Listed here are the Debye temperature, Young's modulus and formation energy of 8 crystals that contain hydrogen. All values were obtained from PBEsol calculations run in GPAW.

```
crystal          structure  elastic Debye temperature (K)  Young's modulus (GPa)  formation energy (eV/atom)
LiPbH3    cubic perovskite                          275.6                     59                      0.1496
CsNaGeH6             F-43m                          266.2                     29                      0.0155
RbH              rock salt                          202.7                     22                     -0.1911
KH               rock salt                          321.9                     28                     -0.2219
SrCuH3    cubic perovskite                          465.1                    116                     -0.3771
SrH2              fluorite                          376.3                     63                     -0.5494
LiSrH3    cubic perovskite                          598.1                    110                     -0.5607
SrH2                  Pnma                          372.2                     64                     -0.5908
```

Where a crystal has a higher Debye temperature than another, its formation energy is in most cases lower. Exceptions exist, such as LiPbH3 compared with RbH. The Debye temperature of LiPbH3 (275.6 K) is higher than that of RbH (202.7 K), but its formation energy (0.1496 eV/atom) is higher than -0.1911 eV/atom. Of the crystals listed, 4 contain strontium. Their mean formation energy is -0.5195 eV/atom, against -0.0620 eV/atom for the remainder.